## Computed formation energy and maximum atomic spin moment for a set of crystals of space group Amm2

Here the calculated formation energy and maximum atomic spin moment are shown for 10 crystals of space group Amm2. The values come from PBEsol calculations carried out in Quantum ESPRESSO 7.5.

| crystal | formation energy (eV/atom) | max. spin moment of an atom (μB) |
|---|---|---|
| KZr2TiO6 | -2.8057 | 0.429 |
| VWO5 | -2.2058 | 0.545 |
| InFeH2O4 | -1.3080 | 3.574 |
| Mn3Ni2AgP3 | -0.3207 | 2.211 |
| TaCo4Ir2W | -0.2789 | 0.216 |
| Mn2Fe2Ni11Pd | -0.0876 | 3.200 |
| Co2NiPt | -0.0698 | 1.894 |
| MnFeCoNi9 | -0.0519 | 3.140 |
| MnFeNi9Pd | -0.0388 | 3.089 |
| Fe3Ni2Re3 | 0.0242 | 1.683 |

In this table, the formation energy and the maximum atomic spin moment show no clear relation to each other.